## Density and volume per atom across crystals of three elements

For 9 crystals of three elements, we calculated the density and volume per atom. The calculations used PBE and were carried out in the unnamed plane-wave code. The mean atomic mass needs no simulation. Each formula determines it.

```
crystal             density (g/cm³)  mean atomic mass (u)  volume per atom (Å³)
TaHO2 (P-6m2)                  8.45                  53.5                 10.51
LiGeN (P4/mmm)                 4.14                  31.2                 12.52
Sc2B5F (P-6m2)                 2.51                  20.4                 13.48
Zr3SiF2 (P6/mmm)               4.78                  56.6                 19.67
CoPdGe3 (P4/mmm)               5.96                  76.6                 21.34
Nb3ReTe (P4mm)                 9.04                 118.5                 21.77
K2AlRu4 (P4mm)                 5.34                  72.8                 22.64
NbAgCl3 (P6_3/mmc)             4.41                  61.4                 23.11
RbBiAs (P4/nmm)                5.20                 123.1                 39.30
```

RbBiAs has the largest volume per atom in the table. The smallest belongs to TaHO2. The mean atomic mass and the volume per atom mostly move together. A higher mean atomic mass usually comes with a larger volume per atom. Compare TaHO2 with Sc2B5F. The mean atomic mass is 53.5 u for TaHO2 and 20.4 u for Sc2B5F. The volume per atom is 10.51 Å³ for TaHO2 and 13.48 Å³ for Sc2B5F. So TaHO2 has the higher mean atomic mass but the smaller volume per atom. A similar case involves CoPdGe3 and NbAgCl3. Here CoPdGe3 has the higher mean atomic mass of the two, 76.6 u compared with 61.4 u. But its volume per atom, 21.34 Å³, is smaller than the 23.11 Å³ found for NbAgCl3.